## Calculated maximum atomic spin moments for crystals of space group P4/mmm

Listed below are 8 crystals of space group P4/mmm together with their maximum atomic spin moments, as obtained from calculations with WC in GPAW. Structural relaxation had been performed separately, with PBEsol, before the values reported here were computed. Unlike the other columns, the mean atomic mass is derived from the formula alone and not from the calculations.

```
crystal     mean atomic mass (u)  max. spin moment of an atom (μB)
RbFeF4                      36.2                               4.0
RbFeBr4                     76.8                               3.5
TiMnCo4Sn2                  72.0                               3.2
Fe9Ni2Pt                    67.9                               2.6
MnFe3                       55.6                               2.3
Al4Co15                     52.2                               1.8
Mn6GaSnC2                   54.2                               1.2
TiVCo4Sn2                   71.5                               1.0
```

The crystals RbFeF4 and TiVCo4Sn2 mark the two ends of the range in maximum atomic spin moment, with 4.0 μB and 1.0 μB, respectively. Comparing the columns for maximum atomic spin moment and mean atomic mass reveals no consistent trend. For the rest of the table the mean maximum atomic spin moment is 1.8 μB, whereas for the 4 crystals that contain iron it is 3.1 μB.